Computed minimum direct gaps of crystals of space group Amm2

Listed below are 18 crystals of space group Amm2 together with their minimum direct gaps. These quantities were computed with mBJ, and the calculations were run in VASP 6.6.1. The calculations rest on crystal structures obtained beforehand by relaxation with PBEsol. The column for mean atomic mass is derived from the composition of each crystal rather than from the calculations.

| crystal | minimum direct gap (eV) | mean atomic mass (u) |
|---|---|---|
| SrTi2SnO6 | 2.1 | 40 |
| K2CuAuO4 | 2.2 | 50 |
| In4As3P | 0.8 | 89 |
| Ba2HfTiO6 | 3.9 | 60 |
| Zr3HfO8 | 5.2 | 48 |
| Sr2ZrSnO6 | 4.6 | 48 |
| Hf2SnPbO6 | 2.6 | 78 |
| SrTi2PbO6 | 3.0 | 49 |
| Zr3SnO8 | 4.6 | 43 |
| KHf2BiO6 | 5.2 | 70 |
| Si15Ge | 1.4 | 31 |
| Ca2ZrTiO6 | 4.3 | 32 |
| Li2TaNbO6 | 4.5 | 38 |
| LiLaTi2O6 | 3.7 | 34 |
| Ba2SrTi3O9 | 3.2 | 43 |
| Si15C | 0.5 | 27 |
| CeZr3O8 | 2.3 | 45 |
| CaHf2PbO6 | 4.4 | 70 |

The mean atomic mass does not follow the minimum direct gap in any recognizable way across the crystals listed. Among the crystals in the table, 15 contain oxygen. Their mean minimum direct gap is 3.7 eV, compared with 0.9 eV for the remainder.